A comparison of mean nearest-neighbour distance, effective hole mass and band gap across crystals that contain oxygen

For 9 crystals that contain oxygen, the mean nearest-neighbour distance, effective hole mass and band gap were calculated with LDA+U using the unnamed plane-wave code, and the results are gathered in the following table.

\begin{tabular}{lrrrr}
\hline
crystal & structure & mean nearest-neighbour distance (Å) & hole mass (mₑ) & band gap (eV) \\
\hline
HfSiN2O & P2\_1 & 1.73 & 3.1 & 3.7 \\
LiYO2 & P6\_3/mmc & 1.88 & 1.3 & 3.4 \\
MgSn3O4 & P-1 & 2.07 & 1.1 & 1.0 \\
MgZnSn6O8 & P1 & 2.07 & 1.0 & 0.9 \\
ZnSnO3 & R32 & 2.01 & 1.7 & 1.6 \\
SrHfTiPbO6 & Pmmm & 2.12 & 0.5 & 2.6 \\
ZrHfTi2Pb4O12 & I4mm & 2.05 & 0.5 & 2.1 \\
CrWO6 & Pm & 1.67 & 2.5 & 1.8 \\
TiSiO4 & Cmmm & 1.81 & 1.6 & 1.4 \\
\hline
\end{tabular}

The largest mean nearest-neighbour distance in the table is found for SrHfTiPbO6, namely 2.12 Å, and the smallest for CrWO6, namely 1.67 Å. Looking across the table, the effective hole mass is mostly smaller where the mean nearest-neighbour distance is larger, even if this does not hold for every pair of crystals. MgSn3O4 runs against this tendency: its mean nearest-neighbour distance of 2.07 Å is larger than that of ZrHfTi2Pb4O12 (2.05 Å), yet its effective hole mass, 1.1 mₑ, is larger than the 0.5 mₑ found for ZrHfTi2Pb4O12.